**Computed electron affinity, ionisation energy and band gap of films with (100) faces**

The values in the table were obtained from HSE03 calculations in the unnamed code and cover the electron affinity, ionisation energy and band gap of 8 films with (100) faces. Before these calculations, the structures were relaxed with PBEsol.

```
crystal               crystal structure                     film  electron affinity (eV)  ionisation energy (eV)  band gap (eV)
Li2VAlO4(100)                         –   10 Å, V at the surface                    1.56                   4.206            2.7
Li10V3Al5Co2O20(100)                  –  10 Å, Co at the surface                    3.87                   4.250            0.4
TiO2(100)                      P4_2/mnm                    9.2 Å                    4.91                   8.695            3.8
HfO2(100)                      P4_2/nmc                    3.6 Å                    1.70                   6.905            5.2
YNbO4(100)                         P2_1                    5.1 Å                    3.76                   7.677            3.9
KLaTi2O6(100)                     I-42m                   10.9 Å                    3.35                   7.020            3.7
MnCoF4(100)                           –   10 Å, F at the surface                    3.83                   6.021            2.2
ZrTiO4(100)                      Pmn2_1                    3.9 Å                    2.85                   8.511            5.7
```

ZrTiO4(100) gave the largest band gap of all the crystals listed (5.7 eV), and Li10V3Al5Co2O20(100) gave the smallest band gap (0.4 eV). The band gap and the ionisation energy mostly rose together: crystals with a larger band gap generally showed a higher ionisation energy. HfO2(100) did not follow this tendency. Its band gap was larger than that of TiO2(100) (5.2 eV against 3.8 eV), yet its ionisation energy was lower, at 6.905 eV against 8.695 eV. Averaged over the 3 crystals that contain titanium, the band gap was 4.4 eV. For the other crystals, the mean was 2.9 eV.